Calculated change in volume per atom and distance to the site's neighbours of point defects in crystals that contain calcium

The table lists the change in volume per atom and distance to the site's neighbours of 15 point defects in crystals that contain calcium, as calculated with PBEsol in GPAW.

```
crystal	crystal structure	defect	change in volume (%)	mean distance to neighbours (Å)
Ca2CdHgS4	P3m1	25% P	0.909	2.685
CaB6	Pm-3m	Na-doped, cell of 28 atoms	0.286	3.038
CaMg2	P6_3/mmc	Zr-doped, cell of 36 atoms	-2.287	3.533
CaMgFeH6	F-43m	Al-doped, cell of 36 atoms	3.172	1.728
CaSe	rock salt	Pb-doped, cell of 32 atoms	0.971	3.004
CaCrF4	I4/mcm	O-doped, cell of 24 atoms	-1.883	1.893
CaIn2Si2	P4mm	8.33% Mg	-0.724	3.002
SrCaAsI	Pmm2	25% Ag, +1% biaxial strain in the (001) plane	-1.285	2.449
CaAl2Si2	P-3m1	Ge-doped, cell of 30 atoms	0.242	2.563
CaCO3	R-3c	25% Al	3.958	1.707
Ca3VAs2C	P-6m2	Ta-doped, cell of 28 atoms	0.568	2.134
BaSrCa2Sn2	Pmn2_1	K-doped, cell of 24 atoms	1.345	3.384
Ca2N	R-3m	25% C	4.805	2.460
BaCa2S3	P-3m1	Br-doped, cell of 24 atoms	0.480	3.015
CaGe2	P6_3mc	Zn-doped, cell of 24 atoms	0.181	2.414
```

The change in volume per atom and the distance to the site's neighbours vary largely independently of each other in the table.